This table collects calculated longitudinal speed of sound, elastic constant C11, transverse speed of sound and shear modulus for 12 crystals of two elements, obtained with PET-OMat-S as implemented in UPET.

```
crystal   structure  longitudinal speed of sound (km/s)  C11 (GPa)  transverse speed of sound (km/s)  shear modulus (GPa)
Si3Sb4       P6_3/m                               3.378      45.06                               1.5                 9.38
ThCu2        P6/mmm                               3.535     148.98                               1.6                25.26
PtS        P4_2/mmc                               3.985     168.51                               1.8                33.89
NiPt3    Cu3Au type                               4.191     295.31                               2.0                74.65
NiGe2      fluorite                               4.408     156.42                               1.8                24.22
Na2O          Pn-3m                               5.512      35.48                               3.2                16.76
MnCo3    Cu3Au type                               5.720     225.28                               3.9               144.34
Al3Fe4       I4/mmm                               5.936     152.87                               3.3                63.38
NiSi          P2_13                               6.072     217.94                               2.5                39.69
AlFe      CsCl type                               6.834     213.73                               3.7                78.03
TiO           Pm-3m                               8.967     445.55                               5.1               124.77
SiC3          P-4m2                              13.360     606.13                               8.6               242.63
```

For longitudinal speed of sound, the extremes are SiC3 with 13.360 km/s and Si3Sb4 with 3.378 km/s. In general, a higher longitudinal speed of sound goes with a higher transverse speed of sound in this table, though not in every case. For NiSi and MnCo3, the tendency is reversed. Although NiSi has the higher longitudinal speed of sound (6.072 km/s against 5.720 km/s), its transverse speed of sound of 2.5 km/s is lower than that of MnCo3, 3.9 km/s.